For 7 films with (110) faces, the ionisation energy, electron affinity and minimum direct gap given here were computed at the HSE06 level using VASP. The geometries were taken from an earlier relaxation performed with PBE.

```
crystal        crystal structure    film  ionisation energy (eV)  electron affinity (eV)  minimum direct gap (eV)
Sn4PbTe5(110)             I4/mmm   9.7 Å                   4.498                   3.718                     0.78
PbSe(110)              rock salt  17.6 Å                   5.059                   3.705                     1.35
GaP(110)             zinc blende   5.8 Å                   5.846                   4.724                     1.59
HgSe(110)            zinc blende   4.4 Å                   5.917                   4.026                     1.89
BP(110)              zinc blende   6.4 Å                   6.264                   4.816                     2.37
PbS(110)               rock salt   4.3 Å                   5.294                   2.820                     2.61
Ba2S3(110)                I4_1md   4.3 Å                   4.885                   2.141                     2.79
```

A higher ionisation energy usually goes with a larger electron affinity in this table. The trend does not hold for PbS(110) and Sn4PbTe5(110). Although the ionisation energy of PbS(110) is higher (5.294 eV compared with 4.498 eV), its electron affinity of 2.820 eV is smaller than the 3.718 eV of Sn4PbTe5(110).